## Crystals that contain titanium, transverse speed of sound and refractive index

Table of transverse speed of sound and refractive index for 15 crystals that contain titanium. The calculations were done in the unnamed plane-wave code with PBEsol.

```
crystal             transverse speed of sound (km/s)  long-wavelength refractive index
TiSiO4 (F-43m)                                 3.709                             1.612
Mg4TiSiO8 (F-43m)                              5.091                             1.869
Sc2TiSnO7 (Cm)                                 3.261                             2.054
Mg2Zr3TiO10 (Cm)                               3.772                             2.064
MgTiZnSnO6 (R3)                                3.359                             2.211
Ba3TiSn2O9 (P-3m1)                             3.826                             2.272
MgTi2PbO6 (Pmm2)                               2.046                             2.313
Hf3TiO8 (Immm)                                 3.528                             2.340
ZrTiZn2O6 (R3)                                 3.602                             2.384
BaTiO3 (R3m)                                   3.131                             2.451
Ba2TiPbO6 (Fm-3m)                              3.384                             2.469
CdTiO3 (R3c)                                   3.219                             2.530
Ba2SrTi3O9 (P-3m1)                             4.450                             2.568
TiO2 (Pbca)                                    4.532                             2.659
Zr2TiZn3N6 (P31m)                              3.627                             3.115
```

The refractive index of Zr2TiZn3N6 is highest in the table at 3.115, while that of TiSiO4 is lowest at 1.612. In this table, refractive index and transverse speed of sound don't show any clear relation. The refractive index of Ba3TiSn2O9 (2.272) is almost that of MgTi2PbO6 (2.313), while the transverse speed of sound is 3.826 km/s for Ba3TiSn2O9 and 2.046 km/s for MgTi2PbO6.